**Computed density and volume per atom across crystals of space group P4/mmm**

This table summarizes density and volume per atom of 15 crystals of space group P4/mmm, as computed at the PBE level with the unnamed code. Mean atomic masses follow directly from the chemical formulae and were not computed.

| crystal | density (g/cm³) | mean atomic mass (u) | volume per atom (Å³) |
|---|---|---|---|
| B | 2.12 | 10.81 | 8.5 |
| SiC3 | 2.45 | 16.03 | 10.9 |
| Sc3BN2 | 2.87 | 28.95 | 16.7 |
| WBO4 | 8.29 | 43.11 | 8.6 |
| BiO5 | 5.56 | 48.16 | 14.4 |
| SrO | 2.77 | 51.81 | 31.1 |
| Si3BTe2 | 3.84 | 58.38 | 25.2 |
| ZnCd5O6 | 7.67 | 60.29 | 13.1 |
| HgH2 | 7.23 | 67.54 | 15.5 |
| Ge2Sb2S | 4.37 | 84.17 | 32.0 |
| GeSn3P | 6.02 | 91.95 | 25.4 |
| MgW | 8.93 | 104.07 | 19.4 |
| In4Ru | 5.80 | 112.07 | 32.1 |
| Ta4O | 15.68 | 147.96 | 15.7 |
| LiBi3 | 8.18 | 158.47 | 32.2 |

The highest density in the table belongs to Ta4O (15.68 g/cm³), the lowest to B (2.12 g/cm³). Where the mean atomic mass is higher, the density is usually higher too. An exception is Ge2Sb2S, whose mean atomic mass of 84.17 u exceeds that of WBO4 (43.11 u), yet whose density (4.37 g/cm³) is lower than that of WBO4 (8.29 g/cm³). More room per atom explains why Ge2Sb2S is less dense than WBO4 although its atoms are heavier. Its volume per atom is 32.0 Å³, compared with 8.6 Å³, and density is mean atomic mass over volume per atom. A further exception is In4Ru: its mean atomic mass of 112.07 u is higher than the 60.29 u of ZnCd5O6, yet its density of 5.80 g/cm³ is lower than that of ZnCd5O6 (7.67 g/cm³). The lower density of In4Ru compared with ZnCd5O6, despite heavier atoms, follows from the room its atoms occupy: the volume per atom is 32.1 Å³ against 13.1 Å³. Density is mean atomic mass divided by volume per atom.